Listed here are 13 crystals of space group P4mm with their density, lattice parameter a and maximum atomic spin moment. The values come from calculations with rev-vdW-DF2, run in VASP 6.6.1. The column of mean atomic masses is taken from the formulas and not from the calculations.

| crystal | density (g/cm³) | a (Å) | max. spin moment of an atom (μB) | mean atomic mass (u) |
|---|---|---|---|---|
| Fe2TeSe | 6.8 | 3.564 | 1.75 | 79.57 |
| CdCuGe2O4 | 6.2 | 3.174 | 0.48 | 48.15 |
| InFePBr | 5.4 | 3.264 | 2.05 | 70.39 |
| LaFeO3 | 6.6 | 3.835 | 3.43 | 48.55 |
| Mn2SbCl | 5.0 | 3.933 | 3.43 | 66.77 |
| Co3Ni3Pt2 | 12.9 | 3.628 | 1.77 | 92.88 |
| Fe2SeI2O | 6.2 | 3.820 | 2.05 | 76.74 |
| FeSbO3 | 5.9 | 3.653 | 3.70 | 45.12 |
| Mn2SeS | 5.3 | 3.533 | 1.40 | 55.23 |
| VSbO3 | 6.1 | 3.996 | 1.22 | 44.14 |
| CdCu2SnO4 | 6.2 | 3.838 | 0.10 | 52.78 |
| Cr2GePbO6 | 6.4 | 3.701 | 2.11 | 47.98 |
| Fe3Ni3Pt2 | 12.3 | 3.648 | 2.85 | 91.72 |

Sorting the table by lattice parameter a does not bring the maximum atomic spin moments into any clear order. Close in lattice parameter a at 3.628 Å and 3.653 Å, Co3Ni3Pt2 and FeSbO3 stand well apart in maximum atomic spin moment, at 1.77 μB and 3.70 μB. The 6 crystals that contain iron have a mean maximum atomic spin moment of 2.64 μB. The others average 1.50 μB.